# Computed surface energy, band gap and mean nearest-neighbour distance across films that contain antimony

So far, 6 films that contain antimony have been calculated with PBE in VASP, and their surface energy, band gap and mean nearest-neighbour distance are listed in the table.

| crystal | crystal structure | film | surface energy (J/m²) | band gap (eV) | mean nearest-neighbour distance (Å) |
|---|---|---|---|---|---|
| InAlSb2(11-20) | R3m | 11.4 Å | 0.422 | 0.635 | 2.730 |
| Sb2Te2S(010) | C2/m | 6.2 Å | 0.298 | 0.271 | 2.661 |
| K2Sn2SbAs(11-20) | P3m1 | 4.3 Å | 0.290 | 0.674 | 2.930 |
| LiPd2Sb(110) | Heusler | 9.0 Å | 0.692 | 0.000 | 2.675 |
| SnSb(100) | P4/mmm | 18.6 Å | 0.399 | 0.000 | 3.051 |
| MnSb(10-10) | NiAs type | 10.6 Å | 0.805 | 0.000 | 2.718 |

Where the band gap is larger, the surface energy is usually lower. Against this trend, InAlSb2(11-20) has a larger band gap than Sb2Te2S(010) (0.635 eV and 0.271 eV), but its surface energy of 0.422 J/m² is higher than the 0.298 J/m² of Sb2Te2S(010).